## Density of states near the Fermi level, mean nearest-neighbour distance and Fermi velocity for a set of crystals that contain indium

We consider here 7 crystals that contain indium, whose density of states near the Fermi level, mean nearest-neighbour distance and Fermi velocity were computed with PBEsol in VASP 6.6.1 and are listed in the table that follows. The mean atomic mass is not a result of the calculations but follows directly from the chemical formula.

| crystal | mean atomic mass (u) | DOS within 0.2 eV of the Fermi level (states/eV per atom) | mean nearest-neighbour distance (Å) | mean Fermi velocity (×10⁵ m/s) |
|---|---|---|---|---|
| In3Sb (Fm-3m) | 116.55 | 0.49 | 3.236 | 10.6 |
| InTlSb2 (P4/mmm) | 140.68 | 0.48 | 3.135 | 8.4 |
| In3Pd (I4/mmm) | 112.72 | 0.40 | 3.070 | 10.1 |
| Ca2InAg (Amm2) | 75.71 | 0.80 | 3.042 | 3.9 |
| InGe (NiAs type) | 93.72 | 0.48 | 2.880 | 9.9 |
| AlInAs2 (P-6m2) | 72.91 | 0.48 | 2.580 | 4.7 |
| InBSbAs (P3m1) | 80.58 | 0.41 | 2.286 | 7.5 |

- On the whole, crystals with a larger mean nearest-neighbour distance also have a higher mean atomic mass, though the tendency is not without exceptions.
- The tendency does not hold for In3Sb and InTlSb2. Although the mean nearest-neighbour distance of In3Sb is larger (3.236 Å as against 3.135 Å), its mean atomic mass of 116.55 u is lower than the 140.68 u of InTlSb2.
- Although the mean nearest-neighbour distance of In3Pd, 3.070 Å, is close to that of Ca2InAg, 3.042 Å, their mean atomic masses differ markedly, at 112.72 u and 75.71 u.
- The extremes of mean nearest-neighbour distance are found in In3Sb (3.236 Å) and InBSbAs (2.286 Å).